This table collects calculated distance to the site's neighbours, change in volume per atom and gap between filled and empty levels for 9 point defects in crystals that contain germanium. The calculations were carried out in the unnamed code with HSE06.

\begin{tabular}{lrrrrr}
\hline
crystal & crystal structure & defect & mean distance to neighbours (Å) & change in volume (\%) & gap between filled and empty levels (eV) \\
\hline
CaTiGeO5 & C2/c & S-doped, cell of 32 atoms & 2.106 & 4.52 & 4.22 \\
Ge2N2O & Cmc2\_1 & 4.17\% P & 2.234 & 1.16 & 4.07 \\
Mg2GeO4 & spinel & S-doped, cell of 56 atoms & 2.097 & 2.70 & 3.85 \\
GeS2 & I-42d & Se-doped, cell of 48 atoms & 2.350 & 0.53 & 3.67 \\
Sc2Ge2O7 & C2/m & B-doped, cell of 33 atoms & 1.496 & -3.06 & 2.68 \\
Ag2GeS3 & Cmc2\_1 & Sn-doped, cell of 36 atoms & 2.413 & 1.58 & 1.62 \\
CdCu2GeS4 & Pmn2\_1 & Ga-doped, cell of 32 atoms & 2.347 & -0.62 & 0.00 \\
Al6Ge5 & R-3c & As-doped, cell of 66 atoms & 2.653 & -0.01 & 0.00 \\
Cu2GeSe2S & Cmc2\_1 & N-doped, cell of 36 atoms & 1.956 & -3.05 & 0.00 \\
\hline
\end{tabular}

In most cases a larger gap between filled and empty levels goes with a larger change in volume per atom. One exception concerns B-doped Sc2Ge2O7 and As-doped Al6Ge5. The gap between filled and empty levels is larger for B-doped Sc2Ge2O7 (2.68 eV) than for As-doped Al6Ge5 (0.00 eV), while the change in volume per atom of B-doped Sc2Ge2O7, at -3.06 %, is smaller than that of As-doped Al6Ge5, at -0.01 %. Likewise, Se-doped GeS2 has a larger gap between filled and empty levels than Sn-doped Ag2GeS3 (3.67 eV and 1.62 eV respectively), but the change in volume per atom of Se-doped GeS2 is smaller, with 0.53 % against 1.58 %.